Maximum zone-centre phonon frequency without LO shift, minimum optical phonon frequency and volume per atom across crystals that contain fluorine

We run PET-MAD-S 1.6+D3(BJ) calculations in UPET on 11 crystals that contain fluorine and collect their maximum zone-centre phonon frequency without LO shift, minimum optical phonon frequency and volume per atom in the table below.

| crystal | structure | max. phonon at Γ, no LO shift (cm⁻¹) | min. optical phonon at Γ (cm⁻¹) | volume per atom (Å³) |
|---|---|---|---|---|
| Rb2MgZnF6 | P4/mmm | 432.80 | 99.8 | 13.4 |
| CsCdF3 | cubic perovskite | 390.08 | 83.8 | 17.7 |
| Ca2NF | P-3m1 | 539.56 | 66.2 | 15.3 |
| AsPN2F4 | Cm | 1221.93 | 54.4 | 14.0 |
| Sc2In2As3F3 | C2 | 415.13 | 49.8 | 21.6 |
| Ag5Cl4F | I4/mmm | 240.81 | -28.6 | 21.0 |
| BaAuTeF | P4/nmm | 218.08 | -31.1 | 23.8 |
| BaHgCl2F2 | R-3m | 335.16 | -100.7 | 25.4 |
| AuBiF4 | Cmmm | 430.37 | -188.5 | 18.9 |
| AuSbF4 | Cmmm | 430.43 | -245.2 | 18.0 |
| AuAsF4 | Cmmm | 445.67 | -270.9 | 16.1 |

If we compare any two crystals, the one with the higher maximum zone-centre phonon frequency without LO shift most often has the smaller volume per atom. Ca2NF breaks this: its maximum zone-centre phonon frequency without LO shift is 539.56 cm⁻¹ against 432.80 cm⁻¹ for Rb2MgZnF6, so it has the higher maximum zone-centre phonon frequency without LO shift, yet its volume per atom of 15.3 Å³ is larger than the 13.4 Å³ of Rb2MgZnF6.

The same thing happens with AuBiF4 and CsCdF3. Going from CsCdF3 to AuBiF4, the maximum zone-centre phonon frequency without LO shift rises from 390.08 cm⁻¹ to 430.37 cm⁻¹, and still the volume per atom of AuBiF4, at 18.9 Å³, is larger than the 17.7 Å³ of CsCdF3. The maximum zone-centre phonon frequency without LO shift doesn't separate Rb2MgZnF6 from AuBiF4 (432.80 cm⁻¹ against 430.37 cm⁻¹), but the volume per atom does: 13.4 Å³ against 18.9 Å³. Look at the phonon frequencies in this table. A negative number here stands for an imaginary frequency, and that tells us the structure is not stable in this form. Keep in mind that calculations like these cannot show whether every one of these crystals can be made. Some exist only on paper.